### Calculated volume per atom and maximum atomic spin moment for crystals of space group I4/mmm

Calculated with PBE+U in VASP, the volume per atom and maximum atomic spin moment of 10 crystals of space group I4/mmm are collected in the table below. Unlike the other columns, the mean atomic mass comes directly from the formula.

```
crystal,mean atomic mass (u),volume per atom (Å³),max. spin moment of an atom (μB)
GdTi4Cu8,66,15.0,7.00
GdAl4Ga4Cu4,61,15.7,6.93
Eu2Ru5Ge9,91,17.1,6.67
SrLu2MnF10,49,12.8,4.69
Mn2Tl3F7,71,17.5,4.66
RbK2CoF6,34,18.8,3.27
Ba2CrReO6,61,13.2,2.76
Cs2NiF4,57,19.3,1.83
RbNa2Ni2F7,32,13.7,1.82
K2SrV2O7,32,13.3,0.00
```

The table shows a tendency for a higher mean atomic mass to go along with a larger maximum atomic spin moment. Compared with GdAl4Ga4Cu4, Mn2Tl3F7 has the higher mean atomic mass (71 u against 61 u), yet its maximum atomic spin moment, at 4.66 μB against 6.93 μB, is smaller. The largest maximum atomic spin moment in the table belongs to GdTi4Cu8 (7.00 μB), the smallest to K2SrV2O7 (0.00 μB). Whether every crystal listed here can actually be made is not settled by these calculations. Some are known only on paper.